# Table of shear modulus and mean nearest-neighbour distance for crystals of three elements

We ran PBE+D3(BJ) calculations in CP2K 2026.2 for 8 crystals of three elements, and the table gives their shear modulus and mean nearest-neighbour distance.

| crystal | shear modulus (GPa) | mean nearest-neighbour distance (Å) |
|---|---|---|
| ZnSnN2 (R3m) | 59 | 2.056 |
| Al4Sb3As (Amm2) | 33 | 2.572 |
| MgGeO3 (R-3) | 95 | 1.918 |
| GeSn14C (F-43m) | 19 | 2.633 |
| K2BaS2 (P-3m1) | 14 | 3.101 |
| Ge2N2O (Cmc2_1) | 57 | 1.806 |
| MgAuSn (half-Heusler) | 23 | 2.797 |
| Mg2SeS (R3m) | 16 | 2.491 |

In most pairs, the crystal with the higher shear modulus has the smaller mean nearest-neighbour distance. Compare MgAuSn with Mg2SeS. With 23 GPa, MgAuSn has a higher shear modulus than Mg2SeS (16 GPa), and still its mean nearest-neighbour distance of 2.797 Å is larger than that of Mg2SeS, which is 2.491 Å. For the shear modulus, the two ends of the table are K2BaS2 at 14 GPa and MgGeO3 at 95 GPa.